**Results for crystals of space group R-3: formation energy, maximum zone-centre phonon frequency without LO shift and minimum optical phonon frequency**

Each of the 6 crystals of space group R-3 in the table was calculated with PBEsol in Quantum ESPRESSO, and the table gives the resulting formation energy, maximum zone-centre phonon frequency without LO shift and minimum optical phonon frequency.

| crystal | formation energy (eV/atom) | max. phonon at Γ, no LO shift (cm⁻¹) | min. optical phonon at Γ (cm⁻¹) |
|---|---|---|---|
| LiBrF6 | -1.45 | 573.8 | -104.2 |
| NaBrF6 | -1.48 | 563.9 | -67.0 |
| KBrF6 | -1.58 | 563.1 | 44.9 |
| RbBrF6 | -1.59 | 558.5 | 43.5 |
| TiZnO3 | -2.48 | 690.4 | 135.8 |
| YScO3 | -3.62 | 610.6 | 131.6 |

The formation energy ranges from -3.62 eV/atom for YScO3 to -1.45 eV/atom for LiBrF6. As a rule, though not without exceptions, the minimum optical phonon frequency is lower for crystals whose formation energy is higher. A departure from this pattern is seen for KBrF6 and RbBrF6. Their formation energies are -1.58 eV/atom and -1.59 eV/atom, so KBrF6 has the higher formation energy, but the minimum optical phonon frequencies are 44.9 cm⁻¹ and 43.5 cm⁻¹, so the minimum optical phonon frequency of KBrF6 is higher. In the series LiBrF6 -1.45 eV/atom, NaBrF6 -1.48 eV/atom, KBrF6 -1.58 eV/atom, RbBrF6 -1.59 eV/atom, only one element changes, moving down a group of the periodic table, and the formation energy falls at each step. A negative entry in the phonon frequency table marks an imaginary mode. Where such a mode appears, the structure is not stable in this form.